**Crystals with the zinc-blende structure: band gaps**

For 20 crystals with the zinc-blende structure, we compute the band gaps with LDA, using FLEUR, and collect the results in the table below. We first relax all structures with PBE and then carry out the calculations on them. Unlike the other columns, the mean atomic mass is not a calculated result but follows from the formula.

| crystal | band gap (eV) | mean atomic mass (u) |
|---|---|---|
| PtGe | 0.00 | 134 |
| PtSi | 0.00 | 112 |
| NiSi | 0.00 | 43 |
| InAs | 0.00 | 95 |
| InN | 0.00 | 64 |
| BP | 1.19 | 21 |
| BN | 4.33 | 12 |
| GaAs | 0.00 | 72 |
| ScN | 2.31 | 29 |
| ZnSe | 0.89 | 72 |
| SiSn | 0.20 | 73 |
| ZnS | 1.78 | 49 |
| HgSe | 0.00 | 140 |
| MgO | 3.39 | 20 |
| AlAs | 1.41 | 51 |
| BAs | 1.15 | 43 |
| GaSb | 0.00 | 96 |
| ZnO | 0.56 | 41 |
| InSb | 0.00 | 118 |
| GeC | 1.59 | 42 |

Along BAs 1.15 eV, AlAs 1.41 eV, GaAs 0.00 eV, InAs 0.00 eV, where each step swaps one element for the next member of its group, the band gap shows no consistent trend. Most crystals follow one pattern here: the higher the mean atomic mass, the smaller the band gap.

The trend breaks for ZnSe and NiSi. Although the mean atomic mass of ZnSe is higher (72 u, compared with 43 u for NiSi), the band gap of ZnSe is larger (0.89 eV, compared with 0.00 eV). If we split the table, the 3 crystals that contain boron reach a mean band gap of 2.22 eV, and the rest reach 0.71 eV.